The table that follows reports the elastic constant C11, Young's modulus and elastic constant C44 of 9 crystals of three elements, each calculated with PBEsol in Quantum ESPRESSO.

```
crystal	structure	C11 (GPa)	Young's modulus (GPa)	C44 (GPa)
CsBaH3	cubic perovskite	40.70	24.9	7
NaHF2	I4/mcm	79.42	52.3	11
Ba2CaF6	P-3m1	90.98	65.0	31
AlB2As3	I-4m2	223.23	184.2	84
SiSnC2	P3m1	332.49	283.5	94
Y2AlN3	P-3m1	320.93	247.7	109
AlIn2N3	P-3m1	367.03	294.5	111
SrHfN2	R-3m	338.59	295.1	111
LiBO2	I-42d	327.36	277.4	164
```

The Young's modulus and the elastic constant C11 largely move together, so a higher Young's modulus mostly comes with a higher elastic constant C11. An exception is SrHfN2: its Young's modulus is higher than that of AlIn2N3 (295.1 GPa against 294.5 GPa), yet its elastic constant C11 is lower (338.59 GPa against 367.03 GPa). Averaged over the 3 crystals that contain nitrogen, the elastic constant C11 is 342.18 GPa, compared with 182.36 GPa for the remaining ones.